## Calculated energy above the bulk and effective electron mass of sheets that contain tellurium

The table below lists the energy above the bulk and effective electron mass of 7 sheets that contain tellurium, which we calculate with rev-vdW-DF2 in VASP.

```
crystal              form  energy above the bulk (J/m²)  electron mass (mₑ)
Bi2Te3           2 layers                         0.353                0.08
SnPbTe2          3 layers                         0.474                0.10
BiSb5Te7Se2  single layer                         0.332                0.11
In4Te2SeS        2 layers                         0.264                0.15
WTe2             4 layers                         0.390                0.44
WMoTe2S2         2 layers                         0.333                0.51
MoTe2            4 layers                         0.387                0.51
```

SnPbTe2 has the highest energy above the bulk in the table, 0.474 J/m², and In4Te2SeS has the lowest, 0.264 J/m². Comparing the effective electron mass with the energy above the bulk, we see no consistent pattern in this table.